**Survey of mean nearest-neighbour distance, band gap and density across crystals of three elements**

We consider 8 crystals of three elements. Their mean nearest-neighbour distance, band gap and density were computed in CP2K at the PBE+D3 level and are listed below. The mean atomic mass in the table was not computed. It is fixed by the chemical formula.

| crystal | structure | mean nearest-neighbour distance (Å) | mean atomic mass (u) | band gap (eV) | density (g/cm³) |
|---|---|---|---|---|---|
| BaIBr | half-Heusler | 3.4796 | 114.71 | 4.13 | 4.4 |
| BaSrCd2 | Heusler | 3.5926 | 112.44 | 0.00 | 5.2 |
| GeSnSe4 | P-3m1 | 2.7005 | 84.54 | 0.00 | 5.7 |
| GaInAs2 | P-4m2 | 2.5433 | 83.60 | 0.00 | 5.3 |
| BaGeO3 | R32 | 2.1056 | 51.59 | 0.62 | 5.7 |
| Ca2NCl | P-3m1 | 2.5732 | 32.40 | 2.23 | 2.8 |
| NaAlS2 | I4_1/amd | 2.3715 | 28.52 | 2.11 | 2.6 |
| AlBP2 | R3m | 2.0797 | 24.93 | 0.59 | 2.6 |

The mean nearest-neighbour distance spans a range from 2.0797 Å for AlBP2 to 3.5926 Å for BaSrCd2. Crystals with a larger mean nearest-neighbour distance tend to have a higher mean atomic mass as well. The rule is not strict. Not every pair follows this. BaSrCd2 has a mean nearest-neighbour distance of 3.5926 Å, and BaIBr one of 3.4796 Å. The mean atomic mass of BaSrCd2 is lower, however, at 112.44 u compared with 114.71 u. Take GaInAs2, with a mean nearest-neighbour distance of 2.5433 Å, and Ca2NCl, with 2.5732 Å. The two are close. The mean atomic mass, at 83.60 u and 32.40 u, is not.